Table: lattice parameter a and density of crystals of space group I-42d that contain bismuth

For 6 crystals of space group I-42d that contain bismuth, the lattice parameter a and density were calculated with r2SCAN using the unnamed code. The results are tabulated below. The mean atomic mass in the table was not calculated in these runs. It follows from the formula.

| crystal | a (Å) | density (g/cm³) | mean atomic mass (u) |
|---|---|---|---|
| MgGeBi2 | 6.62 | 6.21 | 129 |
| CdSiBi2 | 6.58 | 6.89 | 140 |
| In2BiAs | 6.44 | 6.43 | 128 |
| AlGaBi2 | 6.36 | 6.64 | 129 |
| ZnSiBi2 | 6.28 | 6.94 | 128 |
| CuBiS2 | 5.85 | 5.78 | 84 |

The table showed a tendency for the mean atomic mass to be higher in crystals whose lattice parameter a was larger. Against this tendency, the mean atomic mass of MgGeBi2 (129 u) was lower than that of CdSiBi2 (140 u), even though MgGeBi2 had the larger lattice parameter a (6.62 Å against 6.58 Å). The lattice parameter a was largest for MgGeBi2 (6.62 Å) and smallest for CuBiS2 (5.85 Å).